**Table of maximum shift of a host atom and defect formation energy for point defects in crystals that contain germanium**

MACE-MPA-0 calculations in MACE give the maximum shift of a host atom and defect formation energy of the 7 point defects in crystals that contain germanium listed here.

| crystal | crystal structure | defect | max. shift of a host atom (Å) | defect formation energy (eV) |
|---|---|---|---|---|
| Ge7Sn | Pmm2 | Sn-on-Ge antisite (site 1 of 7), cell of 32 atoms | 0.13 | 0.2 |
| Ge2SiN4 | P2_1/m | Si vacancy, cell of 27 atoms | 0.21 | 11.2 |
| MgGeP2 | I-42d | Mg vacancy, cell of 31 atoms | 0.23 | 2.3 |
| SiGe4 | R-3m | Si-on-Ge antisite (site 4 of 4), cell of 30 atoms | 0.04 | 0.0 |
| Si5GeSn2 | Pmm2 | Si-on-Ge antisite, cell of 32 atoms | 0.04 | 0.0 |
| Pt8Si5Ge3 | Pm | Si vacancy (site 1 of 4), cell of 31 atoms | 0.15 | 1.3 |
| SiGe3 | P3m1 | Si-on-Ge antisite (site 3 of 6), cell of 32 atoms | 0.05 | 0.0 |

Defect formation energy and maximum shift of a host atom tend to rise together, with a higher defect formation energy mostly paired with a larger maximum shift of a host atom. Compare the Si vacancy in Ge2SiN4 with the Mg vacancy in MgGeP2: defect formation energy 11.2 eV against 2.3 eV, maximum shift of a host atom 0.21 Å against 0.23 Å. The defect formation energy of the Si vacancy in Ge2SiN4 is higher, and still its maximum shift of a host atom is smaller.

All defects are neutral. Their energies assume that atoms are exchanged with the pure elements.